This table holds calculated values, not measured ones: the static permittivity, effective electron mass, minimum optical phonon frequency and electronic permittivity of 7 crystals of space group R-3m, obtained with PBE+D3(BJ) in the unnamed plane-wave code.

| crystal | static relative permittivity | electron mass (mₑ) | min. optical phonon at Γ (cm⁻¹) | electronic relative permittivity |
|---|---|---|---|---|
| AlCuO2 | 9.60 | 0.68 | 150 | 5.646 |
| ZnCl2 | 9.42 | 0.37 | 120 | 3.560 |
| CaCl2 | 5.51 | 0.94 | 164 | 2.816 |
| AlCuSe2 | 10.66 | 0.35 | 69 | 7.838 |
| MgCl2 | 5.44 | 0.38 | 156 | 2.879 |
| AlCuS2 | 9.80 | 0.39 | 90 | 7.007 |
| CdCl2 | 7.03 | 0.38 | 125 | 3.461 |

The largest effective electron mass in the table belongs to CaCl2, at 0.94 mₑ, and the smallest to AlCuSe2, at 0.35 mₑ. Crystals with a larger effective electron mass mostly have a higher minimum optical phonon frequency as well. Compare AlCuS2 with MgCl2. Although AlCuS2 has the larger effective electron mass, 0.39 mₑ against 0.38 mₑ, its minimum optical phonon frequency of 90 cm⁻¹ is lower than that of MgCl2, 156 cm⁻¹.